For 12 crystals that contain germanium, the Young's modulus and minimum optical phonon frequency were calculated with PBEsol, using the unnamed code. The results are given in the following table.

```
crystal     structure  Young's modulus (GPa)  min. optical phonon at Γ (cm⁻¹)
ZrHfGe2O8       I-4m2                  229.2                           101.83
TaSiGe2          R-3m                  136.1                           105.76
Ge2As2O        Cmc2_1                   49.5                            56.30
HfGeSe4        I4_1/a                   72.5                            50.90
HfGeO4           C2/m                   93.0                            79.60
SiGeSnN4           Cm                  382.3                            99.86
Zn2SiGeAs4        I-4                  105.8                            69.25
MgGeS3            R-3                   88.2                           100.69
WSiGe          P4/nmm                  401.3                           124.87
SiGePb6O2      P4/mmm                   59.7                           -62.18
Si4Ge            C2/m                  146.1                            90.50
Si5Ge7Sn2        Imm2                  113.8                            42.95
```

The Young's modulus ranged from 49.5 GPa for Ge2As2O to 401.3 GPa for WSiGe. The minimum optical phonon frequency and the Young's modulus tended to rise together: where the minimum optical phonon frequency was higher, the Young's modulus was usually higher as well.

This did not hold for TaSiGe2 and SiGeSnN4. The minimum optical phonon frequency of TaSiGe2, 105.76 cm⁻¹, exceeded that of SiGeSnN4, 99.86 cm⁻¹, but the Young's modulus of TaSiGe2 was lower, at 136.1 GPa against 382.3 GPa. Although the minimum optical phonon frequency of SiGeSnN4, 99.86 cm⁻¹, was close to that of MgGeS3, 100.69 cm⁻¹, their Young's modulus differed markedly, at 382.3 GPa and 88.2 GPa.

The phonon frequencies were listed in the table, with imaginary frequencies given as negative numbers. Any such frequency meant that the structure was not stable as given.